Table of longitudinal speed of sound and formation energy for crystals of space group C222

The table lists the longitudinal speed of sound and formation energy of 14 crystals of space group C222, calculated with PET-OMAD-S in UPET 0.3.1.

```
crystal      longitudinal speed of sound (km/s)  formation energy (eV/atom)
Si3GeC2                                    8.59                       0.177
Si10SnC                                    7.42                       0.112
TiTaSiC3                                   6.58                      −0.016
Mg3CuAg4                                   4.07                      −0.141
AlGa2In3As6                                4.32                      −0.257
PdPtSn8                                    3.24                      −0.313
Ta2NbGe6                                   5.33                      −0.366
Sr3CaSi8                                   5.66                      −0.425
SrCa3Si8                                   6.20                      −0.426
WMo2Si6                                    7.13                      −0.516
HfV2Si6                                    7.19                      −0.540
HfTa2Si6                                   6.00                      −0.583
Nb8C3N3                                    7.29                      −0.914
Nb8CN5                                     7.34                      −1.100
```

Si3GeC2 shows the highest formation energy in the table (0.177 eV/atom), while Nb8CN5 shows the lowest formation energy (−1.100 eV/atom). Knowing the formation energy of one of these crystals gives little indication of its longitudinal speed of sound. A mean formation energy of −0.793 eV/atom applies to the 3 crystals that contain niobium, while the rest average −0.266 eV/atom.